# Computed minimum direct gaps for a set of crystals that contain oxygen

Table 1 gives calculated values of minimum direct gaps for 14 crystals that contain oxygen. The calculations used HSE06 and were run in the unnamed code. The atomic positions and cell shapes had been optimised with r2SCAN in advance. The mean atomic mass is included for reference. It is obtained from the formula rather than computed.

<table>
<tr><th>crystal</th><th>structure</th><th>minimum direct gap (eV)</th><th>mean atomic mass (u)</th></tr>
<tr><td>Lu2O3</td><td>R3m</td><td>4.4</td><td>80</td></tr>
<tr><td>HfZnO3</td><td>R-3</td><td>6.0</td><td>58</td></tr>
<tr><td>HfGeO4</td><td>I4_1/a</td><td>6.4</td><td>53</td></tr>
<tr><td>Ba2MgTeO6</td><td>Fm-3m</td><td>3.9</td><td>52</td></tr>
<tr><td>SrBiAsO6</td><td>P312</td><td>3.3</td><td>52</td></tr>
<tr><td>Ba2Ti3PbO9</td><td>P-3m1</td><td>3.4</td><td>51</td></tr>
<tr><td>HgSO4</td><td>Pmn2_1</td><td>3.7</td><td>49</td></tr>
<tr><td>Zr3HfO8</td><td>Pmmm</td><td>5.0</td><td>48</td></tr>
<tr><td>ZrO2</td><td>C2/m</td><td>6.3</td><td>41</td></tr>
<tr><td>RbScO2</td><td>P6_3/mmc</td><td>2.5</td><td>41</td></tr>
<tr><td>KLaTi2O6</td><td>Pmm2</td><td>3.7</td><td>37</td></tr>
<tr><td>LiNbO3</td><td>R3c</td><td>5.1</td><td>30</td></tr>
<tr><td>SrTiAl2O6</td><td>P4/mmm</td><td>1.7</td><td>29</td></tr>
<tr><td>Sc2O3</td><td>Pna2_1</td><td>6.0</td><td>28</td></tr>
</table>

HfGeO4 shows the largest minimum direct gap in the table, with 6.4 eV. SrTiAl2O6 lies at the other end, with 1.7 eV. The minimum direct gap varies without a clear dependence on the mean atomic mass. The 3 crystals that contain titanium have a mean minimum direct gap of 2.9 eV. The remaining crystals average 4.8 eV. With 53 u and 52 u, the mean atomic masses of HfGeO4 and Ba2MgTeO6 are close. Their minimum direct gaps of 6.4 eV and 3.9 eV are not.

Whether every crystal listed here can be synthesised is not settled by such calculations. Some are known only from theory.